## Table of minimum direct gap, ionisation energy and electron affinity for films that contain cadmium

What follows is a table of minimum direct gap, ionisation energy and electron affinity for 6 films that contain cadmium, computed with the unnamed code at the PBE level.

| crystal | crystal structure | film | minimum direct gap (eV) | ionisation energy (eV) | electron affinity (eV) |
|---|---|---|---|---|---|
| CdF2(111) | fluorite | 12.7 Å | 3.4 | 8.27 | 5.201 |
| CdHgS2(11-20) | P3m1 | 6.3 Å | 1.7 | 5.96 | 4.321 |
| Cd2SeS(110) | – | 9 Å, S at the surface | 1.3 | 5.85 | 4.505 |
| ZnCdSe2(11-20) | R3m | 4.2 Å | 2.1 | 5.82 | 3.728 |
| Zn4CdO5(10-10) | – | 14 Å, Cd at the surface | 0.4 | 4.99 | 4.550 |
| BeCdSn2P4(100) | I-4 | 5.7 Å | 1.0 | 4.61 | 3.744 |

Of all entries, CdF2(111) has the largest minimum direct gap, at 3.4 eV, while Zn4CdO5(10-10) has the smallest minimum direct gap, at 0.4 eV. A higher ionisation energy mostly goes together with a larger minimum direct gap in this set, with some exceptions. Set against ZnCdSe2(11-20), CdHgS2(11-20) breaks the pattern: with 5.96 eV its ionisation energy is higher than the 5.82 eV of ZnCdSe2(11-20), but with 1.7 eV its minimum direct gap is smaller than the 2.1 eV of ZnCdSe2(11-20).